## Distance to the site's neighbours and change in volume per atom of niobium-doped crystals

Below are the distance to the site's neighbours and change in volume per atom of 12 niobium-doped crystals. All values come from r2SCAN calculations run in the unnamed code.

| crystal | crystal structure | defect | mean distance to neighbours (Å) | change in volume (%) |
|---|---|---|---|---|
| AlN | wurtzite | Nb-doped, cell of 48 atoms | 2.100 | 1.53 |
| V3Pd | Pm-3n | Nb-doped, cell of 32 atoms | 2.828 | 1.19 |
| LiLaTi2O6 | Pmm2 | Nb-doped, cell of 40 atoms | 1.977 | 0.73 |
| Ti | P6/mmm | Nb-doped, cell of 48 atoms | 2.881 | 0.17 |
| Au5Sn | R32 | Nb-doped, cell of 24 atoms | 2.933 | 0.15 |
| LaYTa2O8 | C2 | Nb-doped, cell of 48 atoms | 1.892 | 0.08 |
| TaRe | Cmmm | Nb-doped, cell of 32 atoms | 2.755 | 0.00 |
| Ba2ZrSnO6 | Fm-3m | Nb-doped, cell of 40 atoms | 2.051 | -0.10 |
| HfN | rock salt | Nb-doped, cell of 54 atoms | 2.313 | -0.19 |
| ZrMo2 | I4_1/amd | Nb-doped, −0.8% biaxial strain in the (001) plane, cell of 24 atoms | 3.151 | -0.53 |
| HfSiC2 | Cm | Nb-doped, −1.5% biaxial strain in the (11-20) plane, cell of 32 atoms | 2.048 | -0.54 |
| HfZn2 | cubic Laves | Nb-doped, cell of 24 atoms | 3.019 | -1.06 |

Of all entries, Nb-doped ZrMo2 has the largest distance to the site's neighbours (3.151 Å) and Nb-doped LaYTa2O8 the smallest (1.892 Å). No clear connection between the distance to the site's neighbours and the change in volume per atom appears in these data. Of the crystals, 3 contain oxygen. Their mean distance to the site's neighbours is 1.973 Å, compared with 2.670 Å for the remainder.